### Point defects in crystals that contain nitrogen: distance to the site's neighbours and density of states near the Fermi level

This update covers 16 point defects in crystals that contain nitrogen, with the distance to the site's neighbours and density of states near the Fermi level of each calculated with LDA in VASP.

| crystal | crystal structure | defect | mean distance to neighbours (Å) | DOS within 0.4 eV of the Fermi level (states/eV per atom) |
|---|---|---|---|---|
| HfN | rock salt | Mo-doped, cell of 32 atoms | 2.25 | 0.283 |
| GaIn5As3N3 | P31m | Sb-doped, cell of 36 atoms | 2.68 | 0.247 |
| Hf3CN2 | P-3m1 | P-doped, cell of 24 atoms | 2.40 | 0.274 |
| Ti2CN | R-3m | P-doped, cell of 28 atoms | 2.29 | 0.327 |
| ZrHfTiN3 | P3m1 | V-doped, cell of 24 atoms | 2.16 | 0.381 |
| LaSc3N | Pm-3m | 25% O | 2.29 | 1.079 |
| TaNbVN3 | P3m1 | Sb-doped, cell of 24 atoms | 2.33 | 0.104 |
| Hf4C3N | Pm-3m | O-doped, cell of 32 atoms | 2.33 | 0.180 |
| HfTiN2 | P4/mmm | Sn-doped, cell of 32 atoms | 2.19 | 0.365 |
| AlInSbN | R3m | 25% Se | 2.38 | 0.218 |
| TiN | rock salt | Zr-doped, cell of 32 atoms | 2.16 | 0.380 |
| WMo3N4 | P-3m1 | Ta-doped, cell of 32 atoms | 2.20 | 0.374 |
| HfNbCN | R3m | O-doped, cell of 28 atoms | 2.31 | 0.318 |
| ZrTiN2 | R-3m | O-doped, cell of 32 atoms | 2.25 | 0.362 |
| Hf3MoN4 | Pmn2_1 | 16.7% Nb | 2.20 | 0.350 |
| TaNbCN | R3m | B-doped, cell of 28 atoms | 2.18 | 0.316 |

On the whole, the distance to the site's neighbours goes down as the density of states near the Fermi level goes up, although some crystals may not fit the trend. Compare LaSc3N with 25% O with B-doped TaNbCN. The density of states near the Fermi level is higher for LaSc3N with 25% O (1.079 states/eV per atom against 0.316 states/eV per atom), but the distance to the site's neighbours of LaSc3N with 25% O is larger (2.29 Å against 2.18 Å).